## Crystals of space group R-3m, calculated shear modulus, elastic constant C12 and mean nearest-neighbour distance

Listed here are 17 crystals of space group R-3m with their shear modulus, elastic constant C12 and mean nearest-neighbour distance. I obtained every value from MACE-MPA-0 calculations run in MACE.

```
crystal     shear modulus (GPa)  C12 (GPa)  mean nearest-neighbour distance (Å)
Cs5AuSb2                   5.86      11.05                                3.438
TlCd3                      3.20      24.65                                3.163
Lu2BiSb                   32.68      32.50                                3.059
Lu4MgZnPd2                26.48      61.83                                2.989
CdPbSe2                   19.51      38.59                                2.944
Ta4CoRuMo2               114.53     195.73                                2.737
Zr3Hf2Se10                43.21      54.59                                2.711
Mg2ZnCu3                  41.50      51.13                                2.649
Mg6CdS7                   42.30      43.59                                2.616
Cu3Rh                     62.62     114.45                                2.580
TiTaGe2                   60.66      83.64                                2.575
CaLaPO                    31.34      50.64                                2.503
Co3PtGeS2                 36.60      82.10                                2.289
ScSiO                     45.88      31.80                                2.203
YSc2Al2N5                123.13     133.60                                2.184
LiRhO2                    41.39     115.56                                2.116
Sc3NO3                    59.12     126.24                                2.070
```

Of all entries, Ta4CoRuMo2 shows the highest elastic constant C12 (195.73 GPa) and Cs5AuSb2 the lowest (11.05 GPa). As a rule, a higher shear modulus goes with a higher elastic constant C12 in this table, with some exceptions. The tendency does not hold for ScSiO and Lu4MgZnPd2. Although ScSiO has the higher shear modulus, 45.88 GPa compared with 26.48 GPa, its elastic constant C12 of 31.80 GPa is lower than the 61.83 GPa of Lu4MgZnPd2. I find a mean elastic constant C12 of 35.61 GPa for the 3 crystals that contain cadmium and of 81.78 GPa for the remainder.